**Crystals of four elements and their maximum atomic spin moment and band gap on the k-point mesh**

We calculated the maximum atomic spin moment and band gap on the k-point mesh of 17 crystals of four elements with PBE+U, using VASP, and the results are listed below. A gap below 0.1 eV counts as zero.

```
crystal               max. spin moment of an atom (μB)  gap on the k-point mesh (eV)
SrGdFe4O7 (P2_1)                                   6.8                          1.83
V2MnFe2O8 (Cmce)                                   4.6                          2.18
BaCr2As2O8 (P1)                                    3.7                          1.74
Mg2VMn2O8 (Pmn2_1)                                 3.1                          1.26
CrTl2O2F (P-3m1)                                   3.0                          0.11
Cr4CdCoO8 (F-43m)                                  3.0                          2.40
VCoAgF6 (Cmm2)                                     2.8                          1.90
Cs2Cr2Bi2O7 (C2/m)                                 2.8                          1.29
VReO3F2 (Cmcm)                                     2.5                          0.00
SrCrGe2O7 (Cmcm)                                   2.1                          0.53
NaVNiF6 (P4_2nm)                                   1.9                          2.59
NaCdNi2F7 (Imma)                                   1.8                          3.47
NaNi3O2F6 (P2_1/c)                                 1.8                          0.00
Zn7CdNi2O10 (P3m1)                                 1.7                          0.00
Sr2In2NiO6 (Cmce)                                  1.7                          0.00
Li6V2PdF18 (C2)                                    1.0                          1.57
CsSrVO4 (P2_12_12_1)                               0.0                          3.94
```

The largest maximum atomic spin moment in the table belongs to SrGdFe4O7 (6.8 μB). The smallest maximum atomic spin moment belongs to CsSrVO4 (0.0 μB). In this table there is no clear relation between band gap on the k-point mesh and maximum atomic spin moment.